The table lists the defect formation energy, maximum gap near the Fermi level and maximum shift of a host atom of 8 point defects in crystals that contain aluminium, calculated with PBEsol in VASP.

| crystal | crystal structure | defect | defect formation energy (eV) | max. gap near the Fermi level (eV) | max. shift of a host atom (Å) |
|---|---|---|---|---|---|
| Zn2AlGa3O8 | R-3m | Ga-on-Zn antisite, cell of 28 atoms | 1.1 | 2.47 | 0.053 |
| Al2GaAsP2 | Imm2 | As-on-P antisite, cell of 30 atoms | 0.3 | 1.31 | 0.068 |
| Al3GaIn2N6 | Cm | In vacancy (site 2 of 2), cell of 35 atoms | 6.0 | 0.95 | 0.125 |
| ScAl2N3 | Cm | F interstitial, cell of 37 atoms | -0.6 | 3.28 | 0.142 |
| Al2Ga3InN6 | P3m1 | In-on-Ga antisite (site 1 of 3), cell of 36 atoms | 1.5 | 0.92 | 0.162 |
| AlGa2P2N | Imm2 | N vacancy, cell of 29 atoms | 2.5 | 0.29 | 0.311 |
| Al2SbAs | P-4m2 | Al vacancy, cell of 31 atoms | 2.8 | 0.25 | 0.518 |
| Al2GaInSb4 | Pmm2 | H interstitial, cell of 33 atoms | 1.3 | 0.32 | 0.625 |

For the F interstitial in ScAl2N3, a maximum gap near the Fermi level of 3.28 eV is obtained, the largest in the table. The smallest, 0.25 eV, is obtained for the Al vacancy in Al2SbAs. Crystals with a larger maximum shift of a host atom tend to have a smaller maximum gap near the Fermi level, though not without exceptions. An exception is seen for the F interstitial in ScAl2N3 and the As-on-P antisite in Al2GaAsP2: the F interstitial in ScAl2N3 has the larger maximum shift of a host atom of the two (0.142 Å against 0.068 Å), yet its maximum gap near the Fermi level is larger (3.28 eV against 1.31 eV).

Defect energies are given for neutral defects, with atoms exchanged with the pure elements.